**Mean nearest-neighbour distance, density of states near the Fermi level, Fermi velocity and longitudinal speed of sound calculated for crystals of two elements**

For 9 crystals of two elements, the mean nearest-neighbour distance, density of states near the Fermi level, Fermi velocity and longitudinal speed of sound were computed at the PW91 level with VASP. The results are collected in the table.

```
crystal,mean nearest-neighbour distance (Å),DOS within 0.2 eV of the Fermi level (states/eV per atom),mean Fermi velocity (×10⁵ m/s),longitudinal speed of sound (km/s)
SiGe (NiAs type),2.65,0.376,11.126,4.8
HfN (rock salt),2.27,0.311,10.708,5.9
ZrN (rock salt),2.30,0.338,10.071,7.9
NaBi (P4/mmm),3.45,0.402,9.703,2.7
YCd3 (Fm-3m),3.11,0.346,7.862,3.4
FeRu (CsCl type),2.56,1.393,3.781,5.9
ScSe (NiAs type),2.75,0.689,3.599,5.5
ScTe (NiAs type),2.96,0.807,3.286,4.4
FePt3 (Cu3Au type),2.77,1.214,2.980,4.3
```

The longitudinal speed of sound ranges from 2.7 km/s for NaBi to 7.9 km/s for ZrN. Where the mean nearest-neighbour distance is larger, the longitudinal speed of sound is, as a rule, lower. This tendency is not followed by ZrN and HfN. Although ZrN has the larger mean nearest-neighbour distance (2.30 Å against 2.27 Å), its longitudinal speed of sound is higher (7.9 km/s against 5.9 km/s).